Summary of band gaps for crystals of two elements

For 6 crystals of two elements we calculated the band gaps with r2SCAN, running the unnamed code, and the results are summarised below. The crystal structures had been relaxed beforehand with rVV10. Unlike the other columns, the mean atomic mass comes straight from the formula rather than from the calculations.

| crystal | structure | band gap (eV) | mean atomic mass (u) |
|---|---|---|---|
| MoO3 | P2_1/m | 2.1 | 36 |
| SnS2 | CdI2 type | 1.4 | 61 |
| GeTe | wurtzite | 0.5 | 100 |
| GeTe | NiAs type | 0.0 | 100 |
| Bi3As | Cm | 0.0 | 175 |
| WTe2 | Pnma | 0.0 | 146 |

In most cases a crystal with a higher mean atomic mass has a smaller band gap. The 3 crystals that contain tellurium have a mean band gap of 0.2 eV, against 1.2 eV for the rest.